### Results for crystals of space group Pmn2_1: minimum optical phonon frequency and bulk modulus

This table collects 10 crystals of space group Pmn2_1. Their minimum optical phonon frequency and bulk modulus were calculated with MACE 0.3.16 at the MACE-MPA-0 level.

| crystal | min. optical phonon at Γ (cm⁻¹) | bulk modulus (GPa) |
|---|---|---|
| PtIrSi2 | 53 | 213 |
| HfPtSi2 | 53 | 156 |
| HfNiGe2 | 55 | 103 |
| Zr2Ni2SiGe | 87 | 154 |
| Li3SbO4 | 96 | 61 |
| Ni2SiAs | 103 | 150 |
| Co2W2BP | 104 | 331 |
| MoSiGe | 115 | 190 |
| FeCoAs2 | 123 | 147 |
| ZrHfCN | 124 | 252 |

In this table, bulk modulus and minimum optical phonon frequency do not appear to be related in any clear way. Similar bulk modulus does not guarantee similar minimum optical phonon frequency: HfPtSi2 has 156 GPa and 53 cm⁻¹, while Zr2Ni2SiGe has 154 GPa and 87 cm⁻¹. At the upper end of the bulk modulus range is Co2W2BP, with 331 GPa. At the lower end is Li3SbO4, with 61 GPa. These calculations cover properties, not whether a crystal can be made, and some of the crystals listed are purely hypothetical.